# Data set on crystals of space group Pa-3, with transverse speed of sound, lattice parameter a, bulk modulus and longitudinal speed of sound

Listed are 7 crystals of space group Pa-3 with their transverse speed of sound, lattice parameter a, bulk modulus and longitudinal speed of sound, as calculated in the unnamed plane-wave code with rVV10.

\begin{tabular}{lrrrr}
\hline
crystal & transverse speed of sound (km/s) & a (Å) & bulk modulus (GPa) & longitudinal speed of sound (km/s) \\
\hline
ZrTe2 & 1.91 & 7.212 & 63 & 3.882 \\
MoSe2 & 2.71 & 6.361 & 97 & 4.955 \\
PdSe2 & 1.57 & 6.336 & 82 & 3.902 \\
WTe2 & 2.15 & 6.770 & 95 & 4.030 \\
VTe2 & 2.48 & 6.816 & 60 & 4.185 \\
MoTe2 & 2.33 & 6.840 & 78 & 4.227 \\
PdTe2 & 1.70 & 6.770 & 70 & 3.602 \\
\hline
\end{tabular}

On the whole, a larger lattice parameter a went with a lower bulk modulus in this table. The comparison of ZrTe2 with VTe2 ran the other way. With 7.212 Å against 6.816 Å, ZrTe2 had the larger lattice parameter a, yet its bulk modulus of 63 GPa was higher than the 60 GPa of VTe2.